PBEsol+SOC calculations in VASP gave the density of states near the Fermi level and work function listed here for 7 films with (001) faces. Structures come from an earlier relaxation with PBEsol.

```
crystal        crystal structure                     film  DOS within 0.2 eV of the Fermi level (states/eV per atom)  work function (eV)
AlFe4Si2(001)                  –  10 Å, Si at the surface                                                        0.6               4.476
ThN(001)                       –  13 Å, Th at the surface                                                        0.4               1.773
LuYS2(001)                     –  11 Å, Lu at the surface                                                        0.5               2.546
Th3Zr2N5(001)                  –  13 Å, Zr at the surface                                                        0.4               2.941
Al(001)                        –  10 Å, Al at the surface                                                        0.5               4.341
Co4Ni(001)                  C2/m                   10.5 Å                                                        1.3               4.630
YS(001)                        –   11 Å, Y at the surface                                                        0.5               2.453
```

Co4Ni(001) tops the table in work function with 4.630 eV, while ThN(001) is at the bottom with 1.773 eV. On the whole, the work function is larger where the density of states near the Fermi level is higher. One exception is YS(001) compared with Th3Zr2N5(001): a higher density of states near the Fermi level (0.5 states/eV per atom against 0.4 states/eV per atom), but a smaller work function (2.453 eV against 2.941 eV).